### Data for crystals of space group Fm-3m: band gap, Debye temperature and shear modulus

For each of 13 crystals of space group Fm-3m, the table gives the band gap, Debye temperature and shear modulus as calculated with r2SCAN in VASP.

```
crystal     band gap (eV)  elastic Debye temperature (K)  shear modulus (GPa)
Cs2NbSbO6            1.76                          573.8                  121
BaCaSn2O6            2.04                          555.2                  100
Ni7Cu                0.00                          488.5                   97
Ba2YTaO6             3.98                          472.4                   88
Ba2InOsO6            1.01                          450.0                   86
Ti6AlSnC2            0.00                          515.3                   74
Ba2NiWO6             2.48                          425.9                   71
Ba2MnTeO6            0.71                          446.1                   69
Ca6SiGeO2            0.22                          515.2                   56
LaMg3                0.00                          324.0                   29
Cs2InAgBr6           0.73                          158.0                   11
Cs2MnF6              3.52                          171.6                    8
Cs2PtCl6             2.27                          141.1                    7
```

Cs2NbSbO6 has the highest Debye temperature in the table, 573.8 K. The lowest is that of Cs2PtCl6, 141.1 K. A higher Debye temperature mostly goes with a higher shear modulus in these crystals. A deviation: Ca6SiGeO2 has Debye temperature 515.2 K and shear modulus 56 GPa, while Ba2InOsO6 has Debye temperature 450.0 K and shear modulus 86 GPa. Although the Debye temperature of Ca6SiGeO2 is higher, its shear modulus is lower. Mean Debye temperature: 261.1 K for the 4 crystals that contain caesium, 465.8 K for the rest.